Density of states near the Fermi level and lattice parameter a in a set of crystals of the Cu3Au type that contain tungsten

The following table holds calculated values. It gives the density of states near the Fermi level and lattice parameter a for 6 crystals of the Cu3Au type that contain tungsten. The calculations used PBE in SIESTA. Unlike the other columns, the mean atomic mass does not come from the calculations. It is read off the formula.

```
crystal  mean atomic mass (u)  DOS within 0.2 eV of the Fermi level (states/eV per atom)  a (Å)
Co3W                    90.16                                                       0.67   3.60
Zn3W                    95.00                                                       0.23   3.84
Ru3W                   121.76                                                       0.92   3.86
Ir3W                   190.12                                                       0.70   3.90
NiW3                   152.55                                                       0.83   3.90
NbW3                   161.11                                                       1.47   4.08
```

In most cases, the crystal with the higher density of states near the Fermi level also has the larger lattice parameter a. Ru3W and Ir3W go against this tendency. The density of states near the Fermi level of Ru3W is higher, at 0.92 states/eV per atom against 0.70 states/eV per atom. Yet its lattice parameter a is smaller, at 3.86 Å against 3.90 Å. Among these crystals, the density of states near the Fermi level is highest for NbW3 (1.47 states/eV per atom). It is lowest for Zn3W (0.23 states/eV per atom).